Each of the 9 point defects in crystals that contain bromine in the table was calculated with SevenNet-l3i5+D3(BJ) in SevenNet 0.13.0, and the columns give the change in volume per atom and distance to the site's neighbours that came out.

```
crystal	crystal structure	defect	change in volume (%)	mean distance to neighbours (Å)
Sb4S4I3Br	Pm	Cl-doped, cell of 24 atoms	1.48	2.79
Li6BrCl5	P2/m	F-doped, cell of 24 atoms	-2.88	2.36
NiIBr	R3m	Te-doped, cell of 24 atoms	-1.32	2.58
Cs2AgBiBr6	Fm-3m	Mg-doped, cell of 40 atoms	-2.58	2.71
BaBrF	P4/nmm	Cl-doped, cell of 24 atoms	-0.93	3.40
LuScBr2O2	P4mm	Se-doped, cell of 24 atoms	-0.95	3.09
H6C6Br3N	P2_1/m	S-doped, cell of 32 atoms	-2.09	1.70
Ca2H2BrCl	P4mm	S-doped, cell of 24 atoms	-1.61	2.81
LiInI2Br2	P2/m	Ge-doped, cell of 24 atoms	-0.53	2.87
```

The largest change in volume per atom belongs to Cl-doped Sb4S4I3Br (1.48 %), the smallest change in volume per atom to F-doped Li6BrCl5 (-2.88 %). The distance to the site's neighbours and the change in volume per atom broadly move together here. Where the distance to the site's neighbours is larger, the change in volume per atom is mostly larger too. The tendency does not hold for Se-doped LuScBr2O2 and Cl-doped Sb4S4I3Br. The distance to the site's neighbours of Se-doped LuScBr2O2 is larger, 3.09 Å compared with 2.79 Å, but its change in volume per atom, -0.95 %, is smaller than that of Cl-doped Sb4S4I3Br, 1.48 %. For the 3 crystals that contain iodine, the change in volume per atom averages -0.12 %, compared with -1.84 % for all the others. The distance to the site's neighbours of Cl-doped Sb4S4I3Br (2.79 Å) is very close to that of S-doped Ca2H2BrCl (2.81 Å), while the change in volume per atom is clearly different: 1.48 % for Cl-doped Sb4S4I3Br and -1.61 % for S-doped Ca2H2BrCl.